Calculated values of elastic constant C33 and Young's modulus for crystals that contain strontium

This table collects calculated values of elastic constant C33 and Young's modulus for 9 crystals that contain strontium. The calculations used SevenNet-l3i5 as implemented in SevenNet. No calculation enters the mean atomic mass. It is derived from the formula of each crystal.

\begin{tabular}{lrrr}
\hline
crystal & C33 (GPa) & mean atomic mass (u) & Young's modulus (GPa) \\
\hline
Sr2NbAlO6 (P4/mmm) & 232 & 39.11 & 242.6 \\
Sr2ZrTiO6 (P4/mmm) & 307 & 41.03 & 229.3 \\
SrCa3O4 (R-3m) & 182 & 33.98 & 155.7 \\
Sr2Cd5Ni5 (P-6m2) & 125 & 85.90 & 58.3 \\
Sr6SiGeO2 (P4/mmm) & 74 & 65.84 & 58.2 \\
SrCoNiAs2 (I-4m2) & 43 & 71.02 & 57.7 \\
SrZnAlSi2 (P3m1) & 85 & 47.23 & 54.5 \\
Sr2Cd5Cu5 (P-6m2) & 97 & 87.92 & 45.4 \\
Sr5AlIn4 (P4/mmm) & 35 & 92.44 & 30.2 \\
\hline
\end{tabular}

The elastic constant C33 ranges from 35 GPa for Sr5AlIn4 to 307 GPa for Sr2ZrTiO6. On the whole, the crystals with the higher elastic constant C33 are also those with the higher Young's modulus. Compare Sr2Cd5Cu5 with Sr6SiGeO2. The elastic constant C33 is 97 GPa for Sr2Cd5Cu5 and 74 GPa for Sr6SiGeO2. The Young's modulus, however, is 45.4 GPa for Sr2Cd5Cu5 and 58.2 GPa for Sr6SiGeO2, so it is lower for Sr2Cd5Cu5.